# Point defects in crystals that contain platinum: substitution energy, density of states near the Fermi level, distance to the site's neighbours and change in volume per atom

The table lists 11 point defects in crystals that contain platinum together with their substitution energy, density of states near the Fermi level, distance to the site's neighbours and change in volume per atom, calculated with PBE in Quantum ESPRESSO 7.5.

```
crystal  crystal structure                      defect  substitution energy (eV)  DOS within 0.4 eV of the Fermi level (states/eV per atom)  mean distance to neighbours (Å)  change in volume (%)
SrPt2          cubic Laves  La-doped, cell of 24 atoms                    -0.651                                                       0.60                           3.2889                   0.0
LiPt2Sn           P6_3/mmc  In-doped, cell of 32 atoms                     0.205                                                       0.44                           3.1294                   1.4
AuPtSn4               R-3m  Bi-doped, cell of 24 atoms                     0.395                                                       0.49                           3.1921                   1.0
Al2Pt         antifluorite  Si-doped, cell of 24 atoms                     0.450                                                       0.39                           2.5131                  -0.7
In2Pt         antifluorite  Bi-doped, cell of 24 atoms                     0.472                                                       0.43                           2.8625                   1.5
PtSb             NiAs type  Au-doped, cell of 32 atoms                     0.769                                                       0.49                           2.8582                   0.8
PdPtSi        half-Heusler  Ge-doped, cell of 24 atoms                     0.807                                                       0.42                           2.5362                   1.0
PtIr3                 Cmmm  Au-doped, cell of 32 atoms                     1.060                                                       1.23                           2.7809                   0.4
Al3CuPt              P-3m1  Co-doped, cell of 30 atoms                     1.415                                                       0.29                           2.7315                  -0.3
PtIrO4             P-42_1m  Cl-doped, cell of 24 atoms                     2.584                                                       0.59                           2.2248                   4.7
PtIrSi2             Pmn2_1  Bi-doped, cell of 32 atoms                     3.026                                                       0.19                           2.7848                   3.2
```

Of all crystals listed, Bi-doped PtIrSi2 has the highest substitution energy (3.026 eV) and La-doped SrPt2 the lowest (-0.651 eV). A larger distance to the site's neighbours goes, as a rule, with a lower substitution energy.

The tendency does not hold for Bi-doped PtIrSi2 and Si-doped Al2Pt. With a distance to the site's neighbours of 2.7848 Å, Bi-doped PtIrSi2 exceeds Si-doped Al2Pt (2.5131 Å), but the substitution energy of Bi-doped PtIrSi2, 3.026 eV, is higher than that of Si-doped Al2Pt, 0.450 eV. With almost equal distance to the site's neighbours, at 2.7809 Å for Au-doped PtIr3 and 2.7848 Å for Bi-doped PtIrSi2, the two crystals differ distinctly in substitution energy, at 1.060 eV and 3.026 eV respectively. The defect energies are for neutral defects, with atoms exchanged with the pure elements.